## Crystals of space group Pmmn: Fermi velocity and volume per atom

For 6 crystals of space group Pmmn, the Fermi velocity and volume per atom were calculated with PBE, using CP2K, and are listed in the table.

| crystal | mean Fermi velocity (×10⁵ m/s) | volume per atom (Å³) |
|---|---|---|
| CoSi | 3.1 | 11.2 |
| AlNi | 4.3 | 12.6 |
| NiGe | 5.5 | 13.6 |
| AlAg | 9.6 | 17.0 |
| CuAu | 10.2 | 15.1 |
| AgAu | 11.0 | 17.8 |

At 17.8 Å³, the volume per atom of AgAu is the largest in the set. At the other end is CoSi, with 11.2 Å³. As a rule, the Fermi velocity is higher where the volume per atom is larger, though the trend is not strict. For AlAg and CuAu, the relation is reversed. The volume per atom of AlAg is larger (17.0 Å³ against 15.1 Å³), but its Fermi velocity is lower (9.6 ×10⁵ m/s against 10.2 ×10⁵ m/s).